## Table of work function and surface energy for films that contain titanium

The table covers 9 films that contain titanium. For each one it lists the work function and surface energy, as calculated in GPAW 26.7.0 with r2SCAN.

| crystal | crystal structure | film | work function (eV) | surface energy (J/m²) |
|---|---|---|---|---|
| TiMoC2(11-20) | R-3m | 7.6 Å | 3.93 | 3.15 |
| TiNi3(111) | Cu3Au type | 6.2 Å | 4.91 | 2.42 |
| Ti2Mo3(100) | C2/m | 19.0 Å | 3.46 | 2.42 |
| TiNbSi3Ge(100) | C2 | 6.3 Å | 4.30 | 1.94 |
| TiSi2(001) | Cmcm | 5.3 Å | 4.51 | 1.79 |
| TiCoSi4(010) | Amm2 | 3.5 Å | 4.66 | 1.42 |
| ZrTiNbN3(110) | I4mm | 8.8 Å | 2.59 | 1.38 |
| TiAl3(111) | Cu3Au type | 4.6 Å | 4.39 | 1.36 |
| TiNbO4(100) | Cmmm | 9.9 Å | 4.72 | 0.99 |

The surface energy runs from 0.99 J/m² for TiNbO4(100) up to 3.15 J/m² for TiMoC2(11-20). Sorting the table by surface energy does not put the work function in any recognisable order. It helps to group the crystals. Those that contain niobium, 3 in all, have a mean surface energy of 1.44 J/m², while the others come to 2.09 J/m².